**Films with (100) faces that contain oxygen, ionisation energy and band gap**

Calculated values, PBEsol in SIESTA 5.4.2: ionisation energy and band gap for 15 films with (100) faces that contain oxygen, one row per crystal.

| crystal | crystal structure | film | ionisation energy (eV) | band gap (eV) |
|---|---|---|---|---|
| YClO(100) | P4/nmm | 3.9 Å | 7.1 | 5.2 |
| SiO2(100) | rutile | 8.5 Å | 8.6 | 4.5 |
| Al2O3(100) | C2/m | 17.2 Å | 6.9 | 4.3 |
| SrHfO3(100) | I4/mcm | 5.7 Å | 5.0 | 3.9 |
| ZrHfO4(100) | P2_1 | 15.1 Å | 7.1 | 3.4 |
| Al3InO6(100) | – | 12 Å, In at the surface | 6.7 | 3.2 |
| Zr2Hf3O10(100) | – | 9 Å, Zr at the surface | 4.9 | 3.0 |
| YTaO4(100) | P2_1 | 5.1 Å | 6.7 | 3.0 |
| SnO2(100) | rutile | 7.2 Å | 7.8 | 1.6 |
| Hf3Ti2O10(100) | – | 9 Å, Ti at the surface | 5.7 | 1.5 |
| MgZn3O4(100) | Imm2 | 8.6 Å | 5.1 | 1.4 |
| CsCuO(100) | Cmcm | 11.8 Å | 2.1 | 1.1 |
| Si2SO3(100) | – | 8 Å, S at the surface | 4.2 | 0.5 |
| SnSiO4(100) | Pmn2_1 | 8.9 Å | 6.3 | 0.4 |
| BaFe2S2O(100) | Pmmn | 3.8 Å | 3.9 | 0.1 |

The ionisation energy runs from 2.1 eV for CsCuO(100) up to 8.6 eV for SiO2(100). The band gap and the ionisation energy tend to rise together in this table, although a few rows break the pattern. Compare SrHfO3(100) and SnO2(100). The band gap of SrHfO3(100) is larger (3.9 eV against 1.6 eV), and still its ionisation energy is lower (5.0 eV against 7.8 eV).